Using UPET 0.3.1, PET-OMAD-S+D3(BJ) calculations were carried out for 9 crystals of space group P3m1 that contain selenium. The table holds their calculated density and lattice parameter a. The mean atomic mass column followed directly from each formula and was not calculated.

```
crystal      density (g/cm³)  mean atomic mass (u)  a (Å)
Mg6Cd2Se3S5              3.4                  48.0  4.067
SiSeS                    4.2                  46.4  3.330
Zn3Te2Se                 5.8                  88.4  4.134
Zn6Te5Se                 5.9                  92.4  4.180
ZnCdTeSe                 5.9                  96.1  4.203
Cd3Te2Se                 6.0                 111.9  4.435
CdPbTeSe                 6.1                 131.5  4.559
WMo3Se5S3                7.5                  80.2  3.187
Hg3Te2Se                 8.2                 156.0  4.457
```

Crystals with a larger lattice parameter a mostly had a higher mean atomic mass as well. Mg6Cd2Se3S5 (lattice parameter a 4.067 Å, mean atomic mass 48.0 u) and WMo3Se5S3 (lattice parameter a 3.187 Å, mean atomic mass 80.2 u) did not fit: the crystal with the larger lattice parameter a had the lower mean atomic mass.

Calculations of this kind left open whether all these crystals can be made. Several of them are known only as computed structures.